Point defects in crystals that contain tin: maximum shift of a host atom, outward shift of the neighbours and defect formation energy

For 9 point defects in crystals that contain tin, we calculated maximum shift of a host atom, outward shift of the neighbours and defect formation energy with MACE-MPA-0, using MACE. The results are given in the following table.

| crystal | crystal structure | defect | max. shift of a host atom (Å) | mean outward shift of neighbours (Å) | defect formation energy (eV) |
|---|---|---|---|---|---|
| Si6Ge5Sn | Cm | Si vacancy (site 4 of 6), cell of 23 atoms | 2.1 | −0.582 | 1.3 |
| Si4Sn | Cm | Sn vacancy (site 1 of 2), cell of 29 atoms | 0.6 | −0.384 | 2.6 |
| Si4SnC5 | R3m | Si-on-Sn antisite, cell of 40 atoms | 0.2 | −0.200 | −2.6 |
| SiGeSn2O8 | C2/m | Ge-on-Sn antisite, cell of 36 atoms | 0.1 | −0.112 | 0.0 |
| Ba2TaSnO6 | P4/mmm | Ba vacancy (site 2 of 3), cell of 39 atoms | 0.1 | 0.029 | 1.6 |
| Cd2SnO4 | Imma | Cd vacancy (6-fold site), cell of 27 atoms | 0.1 | 0.082 | 4.7 |
| Sn3N4 | P6_3/m | Sn vacancy, cell of 27 atoms | 0.8 | 0.097 | 7.6 |
| CdSnO3 | C2/m | Sn vacancy, cell of 29 atoms | 0.4 | 0.204 | 9.6 |
| Na4SnO4 | P-1 | Sn vacancy, cell of 35 atoms | 0.8 | 0.362 | 9.9 |

There is a general tendency for the defect formation energy to be higher in crystals whose outward shift of the neighbours is larger. An exception is found in the Si-on-Sn antisite in Si4SnC5 and the Si vacancy in Si6Ge5Sn. The outward shift of the neighbours is −0.200 Å for the Si-on-Sn antisite in Si4SnC5 and −0.582 Å for the Si vacancy in Si6Ge5Sn, so the Si-on-Sn antisite in Si4SnC5 has the larger outward shift of the neighbours, while its defect formation energy, −2.6 eV, is lower than that of the Si vacancy in Si6Ge5Sn, 1.3 eV. Crystals that contain silicon, of which there are 4, show a mean defect formation energy of 0.3 eV, while the other crystals average 6.7 eV.